Computed values for crystals that contain indium: formation energy and volume per atom

The table below covers 10 crystals that contain indium. For each one it gives the formation energy and volume per atom as I computed them with PBEsol in VASP.

```
crystal            formation energy (eV/atom)  volume per atom (Å³)
AlIn5WO12 (P1)                         -1.940                11.875
Sc3InO6 (Cm)                           -3.079                12.268
MgIn2O4 (Imma)                         -1.978                12.559
MgInNi2 (Heusler)                      -0.215                14.181
In2Ni3Sb (P6/mmm)                      -0.201                16.762
InPd2Ge (Pmn2_1)                       -0.497                17.171
InAg7AuSn (Pm)                          0.038                18.166
In6S7 (P2_1/m)                         -0.548                22.585
In3AsP2 (Cmc2_1)                       -0.193                26.283
InSb2 (P6/mmm)                          0.068                26.852
```

I see a tendency for a larger volume per atom to come with a higher formation energy, with a few entries that don't follow it. I'd point to In6S7 and In2Ni3Sb as one exception. The volume per atom is 22.585 Å³ for In6S7 and 16.762 Å³ for In2Ni3Sb, while the formation energy is -0.548 eV/atom for In6S7 and -0.201 eV/atom for In2Ni3Sb, so the formation energy of In6S7 is lower despite its larger volume per atom.